Below are the density of states near the Fermi level and Fermi velocity for 8 crystals with the bcc structure, calculated with PBEsol+SOC as implemented in Elk 10.4.9. These calculations start from structures that had already been relaxed with PBE.

```
crystal  DOS within 0.2 eV of the Fermi level (states/eV per atom)  mean Fermi velocity (×10⁵ m/s)
Fe                                                           0.951                             3.8
Nb                                                           1.535                             5.5
Ta                                                           1.409                             5.7
Mo                                                           0.624                             7.7
W                                                            0.436                             7.7
Li                                                           0.480                             8.3
Na                                                           0.463                            10.7
In                                                           0.484                            14.1
```

As a rough rule in this table, the density of states near the Fermi level is lower for crystals whose Fermi velocity is higher, although not every pair follows it. The trend breaks for In relative to W, where a higher Fermi velocity (14.1 ×10⁵ m/s rather than 7.7 ×10⁵ m/s) comes with a density of states near the Fermi level that is higher, namely 0.484 states/eV per atom rather than 0.436 states/eV per atom.